Results for crystals that contain niobium: volume per atom, Poisson's ratio and elastic constant C13

The table lists volume per atom, Poisson's ratio and elastic constant C13 for 13 crystals that contain niobium. I calculated every value with PET-OMat-S, running UPET.

```
crystal     structure  volume per atom (Å³)  Poisson's ratio  C13 (GPa)
TaNbSi2        P4/mmm                17.209            0.367         58
NbWMoSi6         I4mm                14.007            0.196         95
ZrNbMoC2          R3m                13.335            0.283        130
Nb8GaNi2Si       P422                16.433            0.305        130
Nb2Cu          P4/mmm                18.278            0.404        132
NbNiRuSi2       I-4m2                14.050            0.347        147
Ta2Nb2CN3      P4/mmm                11.022            0.351        147
Ta2Nb           P-3m1                18.298            0.420        158
Zr2Nb2WC5        R-3m                11.826            0.244        171
Zr2NbCN2         P3m1                11.981            0.261        171
TaNbV2CN3        P4mm                10.091            0.318        173
Ta2Nb3N5         R-3m                10.999            0.388        258
HfTaNbN3         P3m1                11.185            0.368        267
```

I can't see any clear relation between the volume per atom and the Poisson's ratio in this table. Taking the 3 crystals that contain zirconium, the mean Poisson's ratio is 0.263, against 0.346 for the rest. Of all the crystals here, Ta2Nb has the highest Poisson's ratio (0.420) and NbWMoSi6 the lowest (0.196).